## Table of calculated Young's modulus, maximum zone-centre phonon frequency without LO shift and formation energy: crystals of space group P2

For 12 crystals of space group P2, the Young's modulus, maximum zone-centre phonon frequency without LO shift and formation energy were calculated with PBEsol, using VASP. The results are given in the table below. The mean atomic mass is taken from the formula of each crystal and was not calculated.

```
crystal    mean atomic mass (u)  Young's modulus (GPa)  max. phonon at Γ, no LO shift (cm⁻¹)  formation energy (eV/atom)
LuYTa2O8                     63                    190                                 806.7                       -3.39
Sc2TaNbO8                    41                    186                                 814.3                       -3.24
SiSn3O8                      43                    248                                 756.0                       -1.96
MgZnTe2O8                    39                    180                                 779.7                       -1.47
TiSiO4                       23                     39                                1118.8                       -2.95
MgZnW2O8                     49                    165                                 891.1                       -2.26
LuScTa2O8                    59                    173                                 816.2                       -3.34
GaCuW2O8                     52                    180                                 851.0                       -1.91
MgZnMo2O8                    34                    118                                 870.4                       -2.14
TaNbGa2O8                    45                    223                                 816.1                       -2.49
ZnCdW2O8                     56                    115                                 875.9                       -1.94
HfTi2SnO8                    43                    135                                 799.1                       -2.90
```

In most cases, a higher Young's modulus goes together with a lower maximum zone-centre phonon frequency without LO shift. Compare GaCuW2O8 and HfTi2SnO8: the Young's modulus is higher for GaCuW2O8 (180 GPa as opposed to 135 GPa), yet the maximum zone-centre phonon frequency without LO shift of GaCuW2O8 is higher, at 851.0 cm⁻¹ against 799.1 cm⁻¹. Of the crystals in the table, SiSn3O8 has the highest Young's modulus, at 248 GPa, and TiSiO4 has the lowest, at 39 GPa.